The table below lists the formation energy, volume per atom and density of 13 crystals that contain titanium, calculated with MACE-MPA-0 in MACE. The mean atomic mass is listed for reference and follows from the formula, not from any calculation.

```
crystal	mean atomic mass (u)	formation energy (eV/atom)	volume per atom (Å³)	density (g/cm³)
TiNbAl6 (C2/m)	38	-0.42	15.5	4.1
TiC (WC type)	30	-0.29	10.7	4.6
Ti2CO (R-3m)	31	-1.88	10.1	5.1
Zr3TiAl3Ga (Pm)	59	-0.43	18.4	5.3
Zr6TiGeO16 (C2)	38	-3.26	11.5	5.6
KTi2BiO6 (Fm-3m)	44	-2.47	12.0	6.1
BaLaTiAlO6 (F-43m)	45	-3.28	12.1	6.2
Ti3Co2NiSi2Ge (Pm)	50	-0.74	13.3	6.2
ZrTiN2 (C2/m)	42	-1.70	11.0	6.3
TiNbVN3 (I4mm)	39	-1.27	9.8	6.6
ZrTiPb2O6 (R3m)	65	-2.52	14.1	7.7
Ti3Nb2Ru5 (P2/m)	83	-0.54	15.2	9.1
Hf5TiC2N4 (P-3m1)	85	-1.53	11.6	12.2
```

As a rule, the mean atomic mass tends to be higher where the density is higher. Against the tendency, the mean atomic mass of TiNbVN3 is lower than that of Zr3TiAl3Ga (39 u against 59 u), even though TiNbVN3 has the higher density (6.6 g/cm³ against 5.3 g/cm³).

Comparing Zr3TiAl3Ga with TiNbVN3, the heavier atoms belong to Zr3TiAl3Ga, but so does the larger volume per atom (18.4 Å³ against 9.8 Å³). Density is mean atomic mass over volume per atom, and here the volume wins, so Zr3TiAl3Ga is the less dense of the two. Averaged over the 3 crystals that contain nitrogen, the density is 8.4 g/cm³. For the rest it is 6.0 g/cm³. The highest density belongs to Hf5TiC2N4, at 12.2 g/cm³. The lowest belongs to TiNbAl6, at 4.1 g/cm³.

Whether all of these crystals can be made is not something these calculations answer. Some of them exist only on paper.